Crystals of space group P-6m2 compared by shear modulus, elastic constant C33 and density

We calculate the shear modulus, elastic constant C33 and density of 10 crystals of space group P-6m2 with PBEsol, using the unnamed plane-wave code, and collect the results in the table below.

| crystal | shear modulus (GPa) | C33 (GPa) | density (g/cm³) |
|---|---|---|---|
| SrMgSi | 24.2 | 41 | 2.877 |
| BaAs | 16.5 | 53 | 5.061 |
| Ba2Ag2BiP | 25.7 | 56 | 7.055 |
| Mo2SiP | 131.1 | 444 | 7.271 |
| NbMoN2 | 196.9 | 754 | 8.769 |
| Cu3Ag3Sn2 | 34.9 | 170 | 9.667 |
| TaMo2CN2 | 245.9 | 859 | 11.184 |
| TaRh6Mo | 155.1 | 569 | 13.254 |
| Ru6WMo | 185.1 | 640 | 13.302 |
| Ta2WCN2 | 216.8 | 770 | 15.273 |

With 15.273 g/cm³, Ta2WCN2 tops the table in density, and SrMgSi comes last with 2.877 g/cm³. The density and the elastic constant C33 follow a common tendency, with a higher density generally going with a higher elastic constant C33. Compared with NbMoN2, TaRh6Mo has a higher density (13.254 g/cm³ against 8.769 g/cm³) but a lower elastic constant C33 (569 GPa against 754 GPa), contrary to the trend. The comparison of Ru6WMo with TaMo2CN2 yields another exception. Here Ru6WMo shows the higher density, 13.302 g/cm³ against 11.184 g/cm³, and nonetheless its elastic constant C33 is lower, 640 GPa against 859 GPa. The mean density is 13.237 g/cm³ among the 3 crystals that contain tantalum and 7.715 g/cm³ among the others.